Point defects in crystals that contain tellurium: outward shift of the neighbours and gap between filled and empty levels

We calculated outward shift of the neighbours and gap between filled and empty levels for 10 point defects in crystals that contain tellurium with PBEsol, using the unnamed plane-wave code. The table gives the results.

```
crystal      crystal structure                                                       defect  mean outward shift of neighbours (Å)  gap between filled and empty levels (eV)
CuAgHgGeTe4                I-4                          Te-on-Ge antisite, cell of 32 atoms                                  0.28                                       0.0
HgCdTe2                   P3m1                          Te-on-Cd antisite, cell of 36 atoms                                  0.18                                       0.1
Cd3TeSe2                Cmc2_1  Se-on-Cd antisite (next to 3 Se and 1 Te), cell of 36 atoms                                  0.07                                       0.5
Zn3Te2Se                 I-4m2                                 Se vacancy, cell of 29 atoms                                  0.03                                       1.5
GaCuHg2Te4                 I-4                                 Te vacancy, cell of 31 atoms                                 -0.06                                       0.1
Cd5Te2SeS2                 R3m            Se-on-Te antisite (site 1 of 2), cell of 30 atoms                                 -0.14                                       0.0
HgZnTe2                 P6_3mc                          Zn-on-Hg antisite, cell of 32 atoms                                 -0.14                                       0.1
ZnHg2Te3                    Cm                   Zn vacancy (site 2 of 2), cell of 23 atoms                                 -0.17                                       0.0
Zn3CdHg3Te7                R3m                   Hg vacancy (site 3 of 3), cell of 41 atoms                                 -0.35                                       0.0
MgCdTe2                    R3m         Te vacancy (next to 1 Cd and 3 Mg), cell of 27 atoms                                 -0.36                                       1.6
```

The gap between filled and empty levels varies without clear regard to the outward shift of the neighbours. The outward shift of the neighbours is largest for the Te-on-Ge antisite in CuAgHgGeTe4, at 0.28 Å, and smallest for the Te vacancy in MgCdTe2, at -0.36 Å.